### Minimum optical phonon frequency and band gap computed for crystals that contain nitrogen

This table holds minimum optical phonon frequency and band gap for 11 crystals that contain nitrogen, each obtained from PBEsol calculations run in VASP.

```
crystal           min. optical phonon at Γ (cm⁻¹)  band gap (eV)
KCNO (Pbcm)                                  82.6          4.717
ZrSiN2O (Cc)                                119.3          3.362
BaHfN2O8 (P-3m1)                           -157.3          3.111
SrCa2N2 (P-3m1)                              81.5          1.621
Al2GaInN4 (P2/m)                            131.9          1.374
YScGaN3 (Imm2)                             -163.7          0.861
Ga2InN3 (I4/mmm)                           -123.4          0.246
GaSbN2 (R-3m)                              -205.0          0.000
ZrTi2N3 (P-3m1)                             171.2          0.000
Mg2Sc6N (Fm-3m)                              63.6          0.000
Al4AsN3 (P-43m)                             190.5          0.000
```

The band gap and the minimum optical phonon frequency do not follow each other in any clear way here. Averaged over the 4 crystals that contain gallium, the minimum optical phonon frequency is -90.0 cm⁻¹. The remaining entries average 78.8 cm⁻¹. The minimum optical phonon frequency ranges from -205.0 cm⁻¹ for GaSbN2 to 190.5 cm⁻¹ for Al4AsN3. The table lists imaginary phonon frequencies as negative numbers. Any such entry means the structure is not stable in this form.